# Point defects in crystals that contain indium: maximum gap near the Fermi level and distance to the site's neighbours

Each row gives the maximum gap near the Fermi level and distance to the site's neighbours of one of 10 point defects in crystals that contain indium, as calculated with PBEsol in Quantum ESPRESSO.

```
crystal     crystal structure                                                              defect  max. gap near the Fermi level (eV)  mean distance to neighbours (Å)
Cs2LiInCl6              Fm-3m                                                             16.7% O                               2.900                             2.00
ScGa2InO6               P-3m1                                          Al-doped, cell of 30 atoms                               2.278                             1.87
GaInO3                    R3c                                                              25% Mo                               2.125                             2.10
Al5InN6                  P3m1                                          Si-doped, cell of 48 atoms                               1.173                             1.81
Sc2AlIn3N6               P3m1                                                            11.1% Hg                               0.997                             2.41
AlInCdO4                 Imma                                          Sb-doped, cell of 28 atoms                               0.838                             2.17
Al2InAs3                 P3m1  Mg-doped, −1% biaxial strain in the (0001) plane, cell of 24 atoms                               0.801                             2.55
Sc4InN5                  R-3m                                                             6.67% O                               0.549                             2.28
AlGaIn2N4                 I-4                                          Hg-doped, cell of 32 atoms                               0.463                             2.23
Al2GaIn4P7                R3m                                                              25% Zn                               0.388                             2.38
```

Crystals with a larger maximum gap near the Fermi level mostly have a smaller distance to the site's neighbours. The tendency fails for Sc2AlIn3N6 with 11.1% Hg and Hg-doped AlGaIn2N4. Although Sc2AlIn3N6 with 11.1% Hg has the larger maximum gap near the Fermi level (0.997 eV against 0.463 eV), its distance to the site's neighbours is larger (2.41 Å against 2.23 Å).